# Computed formation energy, density of states near the Fermi level and lattice parameter a of crystals of space group P4/mmm that contain copper

For 6 crystals of space group P4/mmm that contain copper we calculated the formation energy, density of states near the Fermi level and lattice parameter a with revPBE in SIESTA, and the results are gathered in the table below.

| crystal | formation energy (eV/atom) | DOS within 0.2 eV of the Fermi level (states/eV per atom) | a (Å) |
|---|---|---|---|
| Nb2Cu | 0.682 | 0.7 | 4.240 |
| Ta2Cu | 0.737 | 0.6 | 4.227 |
| CuRu2 | 1.134 | 1.6 | 4.352 |
| Co2Cu | 0.831 | 1.5 | 4.073 |
| Al2Cu | 0.009 | 0.3 | 4.163 |
| Al2NiCu | −0.458 | 0.2 | 2.938 |

Crystals with a larger lattice parameter a mostly have a higher density of states near the Fermi level as well, although the trend is not strict. One exception to this is Ta2Cu, which has a larger lattice parameter a than Co2Cu (4.227 Å against 4.073 Å), yet its density of states near the Fermi level of 0.6 states/eV per atom is lower than the 1.5 states/eV per atom of Co2Cu. The largest lattice parameter a in the table belongs to CuRu2 (4.352 Å), and the smallest to Al2NiCu (2.938 Å).